### Crystals of three elements and their calculated extinction coefficient at 589 nm, reflectance at 589 nm and median optical transition energy

The following table holds 13 crystals of three elements. For each of them the extinction coefficient at 589 nm, reflectance at 589 nm and median optical transition energy were calculated with r2SCAN (shifted to the HSEsol gap), and the program used was VASP.

\begin{tabular}{lrrrr}
\hline
crystal & structure & extinction coefficient at 589 nm & reflectance at 589 nm (\%) & median optical transition energy (eV) \\
\hline
Mg2HgAs2 & P3m1 & 1.530 & 43.94 & 3.06 \\
Mn3TeO6 & R-3 & 0.032 & 11.32 & 10.21 \\
AlCuS2 & Pmn2\_1 & 0.070 & 21.01 & 6.98 \\
Pb3Te2Se & I4/mmm & 2.960 & 60.18 & 2.48 \\
ZrGeO3 & cubic perovskite & 0.000 & 22.80 & 5.56 \\
AlCuS2 & I-42d & 0.000 & 17.98 & 7.79 \\
GeSnO3 & cubic perovskite & 0.000 & 19.46 & 5.67 \\
TiGeO3 & cubic perovskite & 0.000 & 24.61 & 5.70 \\
HfGeO3 & cubic perovskite & 0.000 & 22.01 & 5.68 \\
Mn3WO6 & R-3 & 0.000 & 19.84 & 7.10 \\
GeSiO3 & cubic perovskite & 0.000 & 18.52 & 7.12 \\
Ge3Te2Se & I4/mmm & 6.665 & 76.16 & 1.57 \\
Mg2ZnAs2 & P3m1 & 0.181 & 35.93 & 4.13 \\
\hline
\end{tabular}

The median optical transition energy is highest for Mn3TeO6, at 10.21 eV, and lowest for Ge3Te2Se, at 1.57 eV. The median optical transition energy and the reflectance at 589 nm tend to move in opposite directions: crystals with a higher median optical transition energy usually have a lower reflectance at 589 nm. One exception: AlCuS2 (Pmn2_1) has a higher median optical transition energy than GeSnO3 (6.98 eV against 5.67 eV), while its reflectance at 589 nm is higher (21.01 % against 19.46 %). Splitting the table in two, we find a mean median optical transition energy of 6.72 eV for the 7 crystals that contain oxygen and of 4.33 eV for the rest.